**Calculated effective hole mass, band gap and effective electron mass for single layers**

This table covers 9 single layers. Its columns give the effective hole mass, band gap and effective electron mass. The numbers come from GLLB-SC calculations run in GPAW 26.7.0. Keep in mind how the structures were prepared. They were relaxed earlier with r2SCAN+D3(BJ).

| crystal | hole mass (mₑ) | band gap (eV) | electron mass (mₑ) |
|---|---|---|---|
| CdCl2 | 1.23 | 6.7 | 0.552 |
| BiBr3 | 2.85 | 4.9 | 0.583 |
| GaS | 3.51 | 4.0 | 0.549 |
| Ga4Se3S | 3.01 | 3.4 | 0.276 |
| ZrS2 | 0.32 | 2.4 | 0.544 |
| W3SeS5 | 0.41 | 2.4 | 0.307 |
| GaTe | 0.36 | 2.3 | 0.316 |
| W2Se3S | 0.42 | 2.2 | 0.331 |
| Sb4Se3S3 | 0.36 | 2.0 | 0.241 |

The band gap is largest for CdCl2. Its value is 6.7 eV. The band gap is smallest for Sb4Se3S3. Its value is 2.0 eV. A pattern appears when we sort by effective electron mass. As the effective electron mass becomes larger, the band gap mostly becomes larger. Some crystals may break the pattern. Here is one exception. The effective electron mass of W2Se3S is 0.331 mₑ, and that of Ga4Se3S is 0.276 mₑ. So W2Se3S has the larger effective electron mass. But the band gap of W2Se3S is smaller: 2.2 eV, compared with 3.4 eV for Ga4Se3S.